# Computed substitution energy, maximum gap near the Fermi level, change in volume per atom and distance to the site's neighbours for aluminium-doped crystals

We calculated the substitution energy, maximum gap near the Fermi level, change in volume per atom and distance to the site's neighbours of 10 aluminium-doped crystals with PBE, using VASP, and list them in the following table.

| crystal | crystal structure | defect | substitution energy (eV) | max. gap near the Fermi level (eV) | change in volume (%) | mean distance to neighbours (Å) |
|---|---|---|---|---|---|---|
| HfNiSn | half-Heusler | Al-doped, cell of 24 atoms | 0.7 | 0.40 | -0.8 | 2.60 |
| ZnSiN2 | P3m1 | Al-doped, +1.2% biaxial strain in the (0001) plane, cell of 36 atoms | -0.9 | 0.73 | 0.1 | 1.81 |
| KMgAs | P4/nmm | Al-doped, cell of 24 atoms | 1.3 | 0.94 | 0.6 | 2.66 |
| MgZnCd2Se4 | I-4 | Al-doped, cell of 32 atoms | 1.6 | 1.01 | 0.4 | 2.47 |
| HfSiC2 | P3m1 | Al-doped, cell of 32 atoms | 0.9 | 1.03 | 1.1 | 2.09 |
| HfGeSn2N4 | Cm | Al-doped, cell of 32 atoms | -1.6 | 1.35 | -0.7 | 1.91 |
| ScTaPb2O6 | Amm2 | Al-doped, cell of 30 atoms | -0.5 | 1.88 | -0.3 | 1.84 |
| PbTiO3 | I4/m | Al-doped, cell of 40 atoms | -1.7 | 2.41 | -2.7 | 1.90 |
| BaLaGaO4 | P2_12_12_1 | Al-doped, cell of 28 atoms | -2.8 | 4.02 | -0.8 | 1.79 |
| SiO2 | R32 | Al-doped, cell of 27 atoms | 2.4 | 5.33 | 2.5 | 1.75 |

- Crystals with a higher substitution energy tend to have a larger change in volume per atom as well.
- The trend does not hold for Al-doped HfNiSn and Al-doped ZnSiN2, among others: Al-doped HfNiSn has the higher substitution energy of the two (0.7 eV against -0.9 eV) but a smaller change in volume per atom (-0.8 % against 0.1 %).
- The comparison of Al-doped MgZnCd2Se4 with Al-doped HfSiC2 also runs against the tendency. Al-doped MgZnCd2Se4 has a higher substitution energy, 1.6 eV compared with 0.9 eV, while its change in volume per atom, 0.4 %, is smaller than that of Al-doped HfSiC2, 1.1 %.
- A mean change in volume per atom of 1.2 % holds for the 3 crystals that contain silicon, compared with -0.6 % for the remaining ones.

Defect energies are for neutral defects, with atoms exchanged with the pure elements.